Using CP2K at the rev-vdW-DF2 level, we obtained the shear modulus and Poisson's ratio of 9 crystals of space group Pm-3m, as listed below. Unlike the other columns, the mean atomic mass is obtained from the formula rather than from the calculations.

```json
[
  {"crystal": "Na4HF3", "mean atomic mass (u)": 18.7, "shear modulus (GPa)": 29.52, "Poisson's ratio": 0.20},
  {"crystal": "Sc3GaGe", "mean atomic mass (u)": 55.4, "shear modulus (GPa)": 35.58, "Poisson's ratio": 0.25},
  {"crystal": "Ti3InC", "mean atomic mass (u)": 54.1, "shear modulus (GPa)": 90.12, "Poisson's ratio": 0.25},
  {"crystal": "Pb4Te3S", "mean atomic mass (u)": 155.5, "shear modulus (GPa)": 24.95, "Poisson's ratio": 0.25},
  {"crystal": "Sc3GaC", "mean atomic mass (u)": 43.3, "shear modulus (GPa)": 87.20, "Poisson's ratio": 0.17},
  {"crystal": "Ta3InC", "mean atomic mass (u)": 133.9, "shear modulus (GPa)": 2.59, "Poisson's ratio": 0.49},
  {"crystal": "Sc3InC", "mean atomic mass (u)": 52.3, "shear modulus (GPa)": 84.69, "Poisson's ratio": 0.17},
  {"crystal": "Sc3GaSi", "mean atomic mass (u)": 46.5, "shear modulus (GPa)": 38.64, "Poisson's ratio": 0.23},
  {"crystal": "Pb4TeS3", "mean atomic mass (u)": 131.6, "shear modulus (GPa)": 27.34, "Poisson's ratio": 0.26}
]
```

Moving down the group in the series Sc3GaC 0.17, Sc3GaSi 0.23, Sc3GaGe 0.25, the Poisson's ratio rises at every step. Across the table, Poisson's ratio and mean atomic mass broadly rise together. Exceptions do occur. Pb4TeS3 has a higher Poisson's ratio than Pb4Te3S (0.26 against 0.25), yet its mean atomic mass is lower (131.6 u against 155.5 u). Of the crystals in the table, 4 contain scandium. Their mean Poisson's ratio is 0.21, whereas that of the others is 0.29.